### Computed mean nearest-neighbour distance and density of crystals of space group P3m1

I ran SevenNet-0 calculations in SevenNet for 10 crystals of space group P3m1, and the table gives their mean nearest-neighbour distance and density.

\begin{tabular}{lrr}
\hline
crystal & mean nearest-neighbour distance (Å) & density (g/cm³) \\
\hline
CoPtAsI & 2.530 & 9.6 \\
Zr3HfMn8 & 2.578 & 8.6 \\
NiPdSi & 2.349 & 8.0 \\
InCuO2 & 2.085 & 6.1 \\
Ge7Pb & 2.525 & 5.6 \\
GaInSbP & 2.584 & 5.0 \\
GaAlP2 & 2.381 & 3.2 \\
Mg2SeS & 2.511 & 2.7 \\
NaLiSO & 2.037 & 2.0 \\
Na3Li3P2 & 2.690 & 1.6 \\
\hline
\end{tabular}

In this table, the density and the mean nearest-neighbour distance show no clear relation. At the top of the mean nearest-neighbour distance range is Na3Li3P2 with 2.690 Å, and at the bottom is NaLiSO with 2.037 Å.